**Shear modulus, longitudinal speed of sound, Debye temperature and Poisson's ratio for a set of crystals of space group Pmmm**

The following table covers 8 crystals of space group Pmmm. The shear modulus, longitudinal speed of sound, Debye temperature and Poisson's ratio given there were calculated in UPET with PET-OMat-S.

```
crystal,shear modulus (GPa),longitudinal speed of sound (km/s),elastic Debye temperature (K),Poisson's ratio
Fe2CoNi,47,4.989,350.70,0.3581
Ta2Ni5Pd5,79,4.963,358.23,0.3154
CsCdI2Cl,8,2.535,131.30,0.3059
MnCoNiPd,77,5.058,411.19,0.2586
TaVO4,79,6.538,492.99,0.3225
Ni2AuIr,77,4.361,312.11,0.3228
CoNiPtRu,103,5.088,392.69,0.2892
TiTaO4,93,6.958,535.88,0.3133
```

There is a general tendency for the longitudinal speed of sound to be higher where the shear modulus is higher. For Ta2Ni5Pd5 and MnCoNiPd the tendency is reversed. The shear modulus is 79 GPa for Ta2Ni5Pd5 and 77 GPa for MnCoNiPd, while the longitudinal speed of sound is 4.963 km/s and 5.058 km/s, so that the longitudinal speed of sound of Ta2Ni5Pd5 is lower despite its higher shear modulus. The shear modulus is highest for CoNiPtRu and lowest for CsCdI2Cl, at 103 GPa and 8 GPa.